## Calculated band gaps for crystals of two elements

The following band gaps of 16 crystals of two elements were calculated with GPAW at the LDA level. The crystal structures were relaxed beforehand with r2SCAN+D3(BJ). Mean atomic masses are taken from the formulas, not from the calculations.

| crystal | mean atomic mass (u) | band gap (eV) |
|---|---|---|
| ZrTe3 (P2_1/m) | 119 | 0.0 |
| PtSe2 (CdI2 type) | 118 | 0.0 |
| BiS2 (Pa-3) | 91 | 0.0 |
| HgF (rock salt) | 110 | 0.0 |
| ZrSe2 (P2_1/c) | 83 | 0.2 |
| SnSe2 (CdI2 type) | 92 | 0.5 |
| Bi2S3 (R-3m) | 103 | 0.6 |
| HgSe (P3_221) | 140 | 0.8 |
| MoS2 (R3m) | 53 | 0.8 |
| InSe (C2/m) | 97 | 0.9 |
| WS2 (R3m) | 83 | 1.0 |
| BS (R-3m) | 21 | 1.9 |
| PbF4 (I4/mmm) | 57 | 2.0 |
| RuO4 (P-43n) | 33 | 2.3 |
| Sb2O3 (Fd-3m) | 58 | 2.9 |
| ZrF4 (Ccce) | 33 | 5.3 |

The band gap tends to run against the mean atomic mass: a higher mean atomic mass usually comes with a smaller band gap. HgSe and BiS2 go against this tendency: HgSe has the higher mean atomic mass (140 u against 91 u), yet its band gap is larger (0.8 eV against 0.0 eV). InSe is also an exception: its mean atomic mass of 97 u is higher than the 83 u of ZrSe2, yet its band gap of 0.9 eV is larger than that of ZrSe2 (0.2 eV). The 3 crystals that contain fluorine have a mean band gap of 2.4 eV, the others one of 0.9 eV.

The band gaps here come from LDA, which usually gives smaller values than measurement.